# Surface energy and mean nearest-neighbour distance across a set of films with (10-11) faces

For this exercise we calculated the surface energy and mean nearest-neighbour distance of 14 films with (10-11) faces with EAM, using LAMMPS, and collected the results in the table.

```json
[
  {"crystal": "Re(10-11)", "crystal structure": "P6_3/mmc", "film": "8.7 Å", "surface energy (J/m²)": 2.5, "mean nearest-neighbour distance (Å)": 2.7061},
  {"crystal": "NiCu4(10-11)", "crystal structure": "R-3m", "film": "6.5 Å", "surface energy (J/m²)": 2.3, "mean nearest-neighbour distance (Å)": 2.4657},
  {"crystal": "Pd2Pt3(10-11)", "crystal structure": "R-3m", "film": "7.1 Å", "surface energy (J/m²)": 2.2, "mean nearest-neighbour distance (Å)": 2.6442},
  {"crystal": "Fe2Ni3(10-11)", "crystal structure": "R-3m", "film": "8.5 Å", "surface energy (J/m²)": 1.9, "mean nearest-neighbour distance (Å)": 2.4254},
  {"crystal": "Ni(10-11)", "crystal structure": "hcp", "film": "5.6 Å", "surface energy (J/m²)": 1.8, "mean nearest-neighbour distance (Å)": 2.4496},
  {"crystal": "Pd4Mo(10-11)", "crystal structure": "R-3m", "film": "7.1 Å", "surface energy (J/m²)": 1.7, "mean nearest-neighbour distance (Å)": 2.6554},
  {"crystal": "FeNi(10-11)", "crystal structure": "R-3m", "film": "4.3 Å", "surface energy (J/m²)": 1.7, "mean nearest-neighbour distance (Å)": 2.4605},
  {"crystal": "FeCu4(10-11)", "crystal structure": "R-3m", "film": "4.4 Å", "surface energy (J/m²)": 1.7, "mean nearest-neighbour distance (Å)": 2.4246},
  {"crystal": "AlAg4(10-11)", "crystal structure": "R-3m", "film": "7.5 Å", "surface energy (J/m²)": 1.1, "mean nearest-neighbour distance (Å)": 2.7862},
  {"crystal": "Al4Ag(10-11)", "crystal structure": "R-3m", "film": "5.0 Å", "surface energy (J/m²)": 1.1, "mean nearest-neighbour distance (Å)": 2.6993},
  {"crystal": "AgAu(10-11)", "crystal structure": "R-3m", "film": "5.0 Å", "surface energy (J/m²)": 1.0, "mean nearest-neighbour distance (Å)": 2.7309},
  {"crystal": "Ag2Au(10-11)", "crystal structure": "CdI2 type", "film": "12.0 Å", "surface energy (J/m²)": 0.9, "mean nearest-neighbour distance (Å)": 2.8192},
  {"crystal": "MgAl2(10-11)", "crystal structure": "P-3m1", "film": "7.6 Å", "surface energy (J/m²)": 0.7, "mean nearest-neighbour distance (Å)": 2.8761},
  {"crystal": "Ag(10-11)", "crystal structure": "R-3m", "film": "12.3 Å", "surface energy (J/m²)": 0.7, "mean nearest-neighbour distance (Å)": 2.8651}
]
```

Of the crystals in the table, MgAl2(10-11) has the largest mean nearest-neighbour distance, 2.8761 Å, and FeCu4(10-11) has the smallest, 2.4246 Å. In most cases, the crystal with the higher surface energy has the smaller mean nearest-neighbour distance. A counterexample is found in Re(10-11) and FeCu4(10-11): 2.5 J/m² against 1.7 J/m² in surface energy, so Re(10-11) has the higher surface energy, but 2.7061 Å against 2.4246 Å in mean nearest-neighbour distance, so its mean nearest-neighbour distance is larger.